**Worked example: distance to the site's neighbours and change in volume per atom of point defects in crystals that contain titanium**

The table below lists the distance to the site's neighbours and change in volume per atom of 14 point defects in crystals that contain titanium, all calculated with SevenNet-0 in SevenNet.

```
crystal,crystal structure,defect,mean distance to neighbours (Å),change in volume (%)
ZrHfTi2O8,Imm2,16.7% Al,1.974,-0.607
Ti6C5N,C2/m,"S-doped, cell of 36 atoms",2.339,2.362
Sr3HfTi2O9,Cmmm,"Ga-doped, cell of 30 atoms",2.010,0.359
TiN,NiAs type,"C-doped, cell of 36 atoms",2.124,0.148
HfTiO4,I-4m2,"V-doped, cell of 30 atoms",1.980,-0.294
TiO,P-62m,"Zr-doped, cell of 36 atoms",2.177,1.437
TiZn2Pd,P4/mmm,25% In,2.947,6.587
Ba2ZrTiO6,Fm-3m,"Cl-doped, cell of 40 atoms",2.404,4.101
BaSrZrTiO6,P4_2/m,"Hf-doped, cell of 40 atoms",2.090,-0.462
TiO2,Pbcn,12.5% Ga,2.018,0.571
Ti3GeC2,P6_3/mmc,"Sb-doped, cell of 48 atoms",2.981,1.141
TiAg3,Cu3Au type,25% Hf,2.976,1.747
TiTaCN,R3m,14.3% O,2.327,0.839
Ti3Rh5,Pbam,16.7% Hf,2.854,2.041
```

The largest change in volume per atom in the table belongs to TiZn2Pd with 25% In (6.587 %). The smallest belongs to ZrHfTi2O8 with 16.7% Al (-0.607 %). Comparing the columns, crystals with a larger change in volume per atom mostly have a larger distance to the site's neighbours as well. Compare S-doped Ti6C5N and Sb-doped Ti3GeC2. S-doped Ti6C5N has the larger change in volume per atom, 2.362 % against 1.141 %. But its distance to the site's neighbours, 2.339 Å, is smaller than the 2.981 Å of Sb-doped Ti3GeC2. The same kind of exception turns up again for Cl-doped Ba2ZrTiO6 and TiAg3 with 25% Hf. Here Cl-doped Ba2ZrTiO6 has the larger change in volume per atom, 4.101 % against 1.747 % for TiAg3 with 25% Hf, yet its distance to the site's neighbours of 2.404 Å is smaller than the 2.976 Å found for TiAg3 with 25% Hf. The 3 crystals that contain hafnium have a mean change in volume per atom of -0.181 %. For the others, the mean is 1.865 %.